### Results for crystals of three elements: band gaps

The values below are band gaps of 11 crystals of three elements, computed with LDA as implemented in GPAW. Before these calculations, all structures had been relaxed with rev-vdW-DF2. The mean atomic mass requires no calculation beyond the formula itself.

| crystal | mean atomic mass (u) | band gap (eV) |
|---|---|---|
| As4SeS (Pc) | 68 | 0.000 |
| CdPbS2 (Amm2) | 96 | 0.000 |
| CoSO (P3m1) | 36 | 0.000 |
| AlB3As4 (Pmm2) | 45 | 0.660 |
| NbWS4 (P-6m2) | 67 | 0.000 |
| Ga2InN3 (P6_3/mcm) | 49 | 0.701 |
| WMo3Se8 (P-6m2) | 92 | 0.795 |
| Ge3SnSe4 (Pm) | 82 | 0.528 |
| GeSnS2 (P4mm) | 64 | 0.222 |
| InBN2 (Pmm2) | 38 | 0.212 |
| PdSb2S6 (C2/m) | 60 | 0.000 |

For the 6 crystals that contain sulfur, the mean band gap comes to 0.037 eV. The remaining crystals average 0.579 eV. The data give no sign of a clear connection between mean atomic mass and band gap.